The density and longitudinal speed of sound of crystals of space group P3m1

This step of the workflow collects the density and longitudinal speed of sound of 7 crystals of space group P3m1, each calculated with PBE using VASP 6.6.1.

```
crystal	density (g/cm³)	longitudinal speed of sound (km/s)
MgZn2CdTe4	4.974	3.43
Zn3HgSe4	5.848	3.70
MgHgS2	4.805	3.96
Mg2Cd2TeS3	3.854	4.24
Al3SbAs2	3.797	5.29
Si5SnC6	4.012	9.96
AlBPN	2.956	10.39
```

Across most of the table, the crystals with a higher density are the ones with a lower longitudinal speed of sound. MgZn2CdTe4 and Zn3HgSe4 are one counterexample. The density of Zn3HgSe4 (5.848 g/cm³) is higher than that of MgZn2CdTe4 (4.974 g/cm³), but the longitudinal speed of sound of Zn3HgSe4 (3.70 km/s) is higher than that of MgZn2CdTe4 (3.43 km/s). The highest longitudinal speed of sound in the table belongs to AlBPN (10.39 km/s), and the lowest to MgZn2CdTe4 (3.43 km/s). The 3 crystals that contain magnesium have a mean longitudinal speed of sound of 3.88 km/s, against 7.34 km/s for the rest. Calculations with PBE generally give slightly larger volumes than measurements, and the densities are correspondingly slightly too low.